### Crystals that contain aluminium compared by phonon-limited electron mobility at 300 K, Poisson's ratio and cohesive energy

This memo covers 6 crystals that contain aluminium. Their phonon-limited electron mobility at 300 K, Poisson's ratio and cohesive energy come from r2SCAN calculations run in VASP and are given in the table that follows. For the mobility, the bands were fitted to HSE06 in VASP, and the electron–phonon couplings come from a GGA in Quantum ESPRESSO.

\begin{tabular}{lrrrr}
\hline
crystal & structure & electron mobility at 300 K (cm²/(V s)) & Poisson's ratio & cohesive energy (eV/atom) \\
\hline
AlN & rock salt & 807.9 & 0.162 & 5.65 \\
AlN & wurtzite & 841.5 & 0.239 & 5.82 \\
AlAs & zinc blende & 479.3 & 0.253 & 3.87 \\
AlSb & zinc blende & 362.5 & 0.258 & 3.33 \\
AlP & zinc blende & 551.3 & 0.260 & 4.25 \\
AlAgO2 & R-3m & 102.6 & 0.338 & 5.21 \\
\hline
\end{tabular}

The table shows an inverse tendency between Poisson's ratio and phonon-limited electron mobility at 300 K. A higher Poisson's ratio mostly comes with a lower phonon-limited electron mobility at 300 K. AlN (wurtzite) and AlN (rock salt) go against this tendency. The Poisson's ratio of AlN (wurtzite) (0.239) is higher than that of AlN (rock salt) (0.162), yet its phonon-limited electron mobility at 300 K (841.5 cm²/(V s)) is higher than the phonon-limited electron mobility at 300 K of AlN (rock salt) (807.9 cm²/(V s)). A clean group trend appears in AlP 551.3 cm²/(V s), AlAs 479.3 cm²/(V s), AlSb 362.5 cm²/(V s): as one element moves down its group, the phonon-limited electron mobility at 300 K falls step by step.